## Single layers: minimum direct gap, ionisation energy and electron affinity

The minimum direct gap, ionisation energy and electron affinity given here for 20 single layers were obtained by calculation, using r2SCAN as implemented in VASP 6.6.1. The calculations use structures that had first been relaxed with PBE.

```
crystal,minimum direct gap (eV),ionisation energy (eV),electron affinity (eV)
MgSnBr6,2.502,7.70,5.2
CrCl3,2.653,7.65,5.0
MgCdCl4,4.876,8.35,3.5
LiAlCl4,5.442,8.00,2.6
Y2Ge2S5,1.265,6.93,5.7
ZnSnBr6,2.398,7.55,5.2
Mg2Br3Cl,5.714,7.78,2.1
SiSnF8,5.084,11.20,6.1
FeCl3,1.495,7.96,6.5
CdSnCl4,3.806,7.05,3.7
HgSnBr6,2.252,7.43,5.2
BiSbI6,2.688,6.56,4.0
BiSbTe3,1.211,5.37,4.4
Bi2Sb4Te3Se6,1.169,5.72,4.8
GaSe,2.340,6.10,3.8
As2Te3,0.907,4.93,4.2
Bi2Sb2Te3SeS2,1.052,5.55,4.7
Bi2Te3,1.585,5.68,4.4
BiAsTe2Se,1.035,5.20,4.5
GaTe,2.080,5.54,3.8
```

There is a tendency, with some exceptions, for the ionisation energy to be higher in crystals where the minimum direct gap is larger. BiSbI6 and FeCl3 go against this tendency. The minimum direct gap of BiSbI6 (2.688 eV) is larger than that of FeCl3 (1.495 eV), yet its ionisation energy (6.56 eV) is lower than the ionisation energy of FeCl3 (7.96 eV). Mg2Br3Cl has the largest minimum direct gap in this set, 5.714 eV, while As2Te3 has the smallest, 0.907 eV. For the 3 crystals in the table that contain magnesium, the minimum direct gap averages 4.364 eV, while the remaining crystals average 2.262 eV.